Comparison of crystals of space group P4_2/mmc that contain oxygen by formation energy and band gap

Runs with r2SCAN in VASP give the formation energy and band gap of 9 crystals of space group P4_2/mmc that contain oxygen shown below.

```
crystal     formation energy (eV/atom)  band gap (eV)
BaSrZrTiO6                     -3.5484          2.850
LaNbAlPbO6                     -2.8457          0.000
BaSrZrSnO6                     -3.0816          5.024
LaTiAlPbO6                     -3.0931          2.521
BaNaHfBiO6                     -2.4819          1.898
BaNaZrBiO6                     -2.4409          1.845
KSrZrNbO6                      -3.2278          2.778
PtO                            -0.4091          0.000
CuO                            -0.7397          0.000
```

Of all entries, PtO has the highest formation energy, -0.4091 eV/atom, and BaSrZrTiO6 the lowest, -3.5484 eV/atom. Crystals with a larger band gap tend to have a lower formation energy. Compare BaSrZrSnO6 with KSrZrNbO6: the band gap of BaSrZrSnO6 is larger at 5.024 eV (against 2.778 eV), but its formation energy of -3.0816 eV/atom is higher than the -3.2278 eV/atom of KSrZrNbO6. BaNaZrBiO6 and LaNbAlPbO6 likewise go against the tendency. The band gap of BaNaZrBiO6 is larger (1.845 eV against 0.000 eV), while its formation energy is higher (-2.4409 eV/atom against -2.8457 eV/atom for LaNbAlPbO6). Of the crystals listed, 3 contain strontium. Their mean formation energy is -3.2859 eV/atom, that of the others -2.0017 eV/atom.